# A table of Young's modulus, transverse speed of sound, volume per atom and Poisson's ratio for crystals that contain germanium

We begin with a table of 7 crystals that contain germanium. It shows the Young's modulus, transverse speed of sound, volume per atom and Poisson's ratio of each crystal, calculated in VASP with r2SCAN.

<table>
<tr><th>crystal</th><th>structure</th><th>Young's modulus (GPa)</th><th>transverse speed of sound (km/s)</th><th>volume per atom (Å³)</th><th>Poisson's ratio</th></tr>
<tr><td>Ge3TeSeS</td><td>P3m1</td><td>55</td><td>2.07</td><td>24.1</td><td>0.23</td></tr>
<tr><td>Ni2SiGe3</td><td>Pn-3m</td><td>124</td><td>2.59</td><td>14.7</td><td>0.34</td></tr>
<tr><td>Ge4TeSe3</td><td>Cmmm</td><td>112</td><td>2.85</td><td>23.2</td><td>0.19</td></tr>
<tr><td>TiGeO4</td><td>F-43m</td><td>63</td><td>3.19</td><td>22.9</td><td>0.40</td></tr>
<tr><td>SiGe7</td><td>P-43m</td><td>138</td><td>3.42</td><td>22.5</td><td>0.19</td></tr>
<tr><td>Be2SiGeAs4</td><td>I-4</td><td>146</td><td>3.68</td><td>19.4</td><td>0.20</td></tr>
<tr><td>Be2SiGeAs3P</td><td>P1</td><td>153</td><td>3.92</td><td>18.8</td><td>0.20</td></tr>
</table>

Broadly speaking, the Young's modulus decreases as the volume per atom increases in this set, so that a larger volume per atom generally means a lower Young's modulus. The tendency does not hold for every pair. Compare Be2SiGeAs4 and Ni2SiGe3: Be2SiGeAs4 has the larger volume per atom (19.4 Å³ against 14.7 Å³), while its Young's modulus is higher (146 GPa against 124 GPa).